### Single layers: electron affinity and band gap

Below are 7 single layers. For each one, the table shows the electron affinity and band gap that come out of our vdW-DF2 calculations in SIESTA. The structures we start from come out of an earlier relaxation with PBEsol, not with the method used here.

| crystal | electron affinity (eV) | band gap (eV) |
|---|---|---|
| ZrS3 | 5.0 | 1.2 |
| CrBr3 | 4.5 | 1.8 |
| CrIBr2 | 4.5 | 1.5 |
| CrI3 | 4.4 | 1.3 |
| As2Se3 | 4.1 | 1.4 |
| As2S3 | 3.9 | 2.0 |
| As2O3 | 2.0 | 4.3 |

The table shows a clear tendency. Crystals whose band gap is larger mostly have an electron affinity that is smaller. CrBr3 breaks this: its band gap is 1.8 eV against 1.4 eV for As2Se3, so it has the larger band gap, yet its electron affinity of 4.5 eV is larger than the 4.1 eV of As2Se3. ZrS3 has the largest electron affinity in the table, 5.0 eV, and As2O3 has the smallest, 2.0 eV. Averaging the electron affinity over the 3 crystals that contain arsenic gives 3.3 eV. Over the remaining crystals it gives 4.6 eV.